Using PBEsol+DMFT in w2dynamics 1.1.5 on the bands of Quantum ESPRESSO 7.5, we calculated the maximum lasting d-shell moment and quasiparticle mass enhancement of 10 crystals of space group Im-3m, and the results are collected in the table below. Before any of these values were calculated, the structures were relaxed using r2SCAN. DMFT describes the paramagnet at 600 K. Unlike the other columns, the mean atomic mass was not calculated but simply read off the chemical formula.

| crystal | mean atomic mass (u) | max. lasting moment of a d shell (μB) | mass enhancement |
|---|---|---|---|
| Pd3Sn7 | 115.02 | 0.004 | 1.0 |
| GaNi4Ge3 | 65.30 | 0.036 | 1.2 |
| Nb3W5 | 149.74 | 0.044 | 1.0 |
| Ti3NbAl12 | 35.02 | 0.180 | 1.1 |
| TiNi4Ge3 | 62.57 | 0.275 | 1.3 |
| Ga4CoIr3 | 114.31 | 0.406 | 1.4 |
| V7Cu | 52.52 | 0.415 | 1.4 |
| MnGa4 | 66.77 | 0.684 | 1.7 |
| HfV3Co4 | 70.88 | 0.769 | 2.3 |
| MnGa4Ir3 | 113.81 | 1.663 | 2.2 |

For maximum lasting d-shell moment, MnGa4Ir3 sits at the upper end of the table with 1.663 μB and Pd3Sn7 at the lower end with 0.004 μB. A larger quasiparticle mass enhancement tends to go with a larger maximum lasting d-shell moment in this table. The trend is not without exceptions. The quasiparticle mass enhancement of GaNi4Ge3 is larger than that of Nb3W5, 1.2 compared with 1.0, but the maximum lasting d-shell moment of GaNi4Ge3 is smaller: 0.036 μB against 0.044 μB.